Comparing crystals of space group Fm-3m by Young's modulus and bulk modulus

Using PET-MAD-S 1.6 in UPET 0.3.1, we calculated the Young's modulus and bulk modulus of 7 crystals of space group Fm-3m, and the results are collected in the table below.

| crystal | Young's modulus (GPa) | bulk modulus (GPa) |
|---|---|---|
| Cs2SeBrF6 | 11 | 17.2 |
| Li6MgCl8 | 49 | 30.6 |
| Ta3Nb | 77 | 126.7 |
| Ba2TaBiO6 | 159 | 130.5 |
| Sr2MgWO6 | 228 | 139.4 |
| NbW3 | 260 | 202.1 |
| YSc6AlN8 | 367 | 194.6 |

NbW3 has the highest bulk modulus in the table, 202.1 GPa, and Cs2SeBrF6 the lowest bulk modulus, 17.2 GPa. Where the Young's modulus is higher, the bulk modulus is usually higher as well. The trend is not without exceptions. The Young's modulus of YSc6AlN8 is higher than that of NbW3, 367 GPa compared with 260 GPa, but the bulk modulus of YSc6AlN8 is lower: 194.6 GPa against 202.1 GPa.